The table lists basal-plane product of resistivity and mean free path and density of states near the Fermi level for 7 crystals that contain nitrogen. All values were calculated with r2SCAN+D3(BJ)-ATM in the unnamed plane-wave code. All crystals were relaxed with PBEsol first.

| crystal | basal-plane product of resistivity and mean free path (×10⁻¹⁶ Ω m²) | DOS within 0.2 eV of the Fermi level (states/eV per atom) |
|---|---|---|
| TaGaN2 (P3m1) | 16.59 | 0.409 |
| Nb3CN (R3m) | 8.58 | 0.496 |
| TaAlN2 (P3m1) | 16.42 | 0.481 |
| Ti2N (I4_1/amd) | 15.43 | 0.406 |
| Al2N (I4_1/amd) | 7.60 | 0.370 |
| Zr3CN (R3m) | 12.59 | 0.643 |
| W2N (I4_1/amd) | 7.94 | 0.533 |

No clear link between density of states near the Fermi level and basal-plane product of resistivity and mean free path appears here. TaGaN2 has the largest basal-plane product of resistivity and mean free path in the table, 16.59 ×10⁻¹⁶ Ω m². Al2N has the smallest, 7.60 ×10⁻¹⁶ Ω m².